A comparison of net spin moment per atom and formation energy in crystals of four elements

The table gives calculated values of the net spin moment per atom and formation energy for 10 crystals of four elements. The calculations were done in VASP 6.6.1 with PBE. It should be said that the mean atomic mass is taken from the formula and not from the calculations.

| crystal | structure | mean atomic mass (u) | net moment per atom (μB) | formation energy (eV/atom) |
|---|---|---|---|---|
| BaCo2As2O8 | R-3 | 41.00 | 0.46 | −1.448 |
| NiCu2SnS4 | I-42m | 54.09 | 0.12 | −0.316 |
| SrMnGa4Cu8 | I4/mcm | 66.42 | 0.00 | −0.162 |
| Co5Pd3Si2Ge2 | Pmm2 | 67.95 | 0.14 | −0.266 |
| FeAuSO | Cmme | 75.22 | 0.00 | −0.190 |
| Al6Co2NiIr3 | P-3m1 | 76.26 | 0.09 | −0.779 |
| CaLu2Ga8Co3 | Immm | 80.33 | 0.00 | −0.448 |
| Ta3CrFe3Ni9 | P-6m2 | 80.66 | 0.02 | −0.184 |
| Cs2MnCoI6 | P-3m1 | 114.11 | 0.20 | −0.886 |
| Sr4Ni3Au6Hg13 | P-6m2 | 166.00 | 0.00 | −0.229 |

The 5 crystals that contain cobalt have a mean net spin moment per atom of 0.18 μB, while the others have a mean net spin moment per atom of 0.03 μB. In most cases, a crystal with a higher formation energy has a smaller net spin moment per atom. Ta3CrFe3Ni9 departs from this tendency: its formation energy is higher than that of CaLu2Ga8Co3 (−0.184 eV/atom against −0.448 eV/atom), yet its net spin moment per atom is larger (0.02 μB against 0.00 μB).